Distance to the site's neighbours and maximum atomic spin moment of point defects in crystals that contain oxygen

This table holds calculated distance to the site's neighbours and maximum atomic spin moment for 10 point defects in crystals that contain oxygen. The method is PBEsol, the program Quantum ESPRESSO.

| crystal | crystal structure | defect | mean distance to neighbours (Å) | max. spin moment of an atom (μB) |
|---|---|---|---|---|
| LaSO | Cmce | 12.5% N | 1.6634 | 0.317 |
| Si3GeO8 | P-4 | N-doped, cell of 24 atoms | 1.7093 | 0.519 |
| Si2GeO6 | C2 | Al-doped, cell of 36 atoms | 1.7457 | 0.154 |
| Rb2Al2As2O7 | Imm2 | 7.14% N | 1.8491 | 0.555 |
| MgZnO2 | R3m | Ni-doped, cell of 32 atoms | 1.9524 | 1.458 |
| BaSrTi2O6 | Amm2 | 8.33% N | 1.9550 | 0.490 |
| La3ScO6 | R3 | Hf-doped, cell of 30 atoms | 2.1249 | 0.038 |
| ZrHfO4 | I4_1/a | 6.25% N | 2.1249 | 0.595 |
| ZrO2 | P4_2/nmc | Y-doped, cell of 24 atoms | 2.2646 | 0.065 |
| ZrSO | P2_13 | N-doped, cell of 24 atoms | 2.8044 | 0.518 |

The largest maximum atomic spin moment in the table belongs to Ni-doped MgZnO2, 1.458 μB, the smallest to Hf-doped La3ScO6, 0.038 μB. Here the distance to the site's neighbours says little about the maximum atomic spin moment. Similar distance to the site's neighbours does not mean similar maximum atomic spin moment: Ni-doped MgZnO2 and BaSrTi2O6 with 8.33% N have 1.9524 Å and 1.9550 Å, but 1.458 μB and 0.490 μB.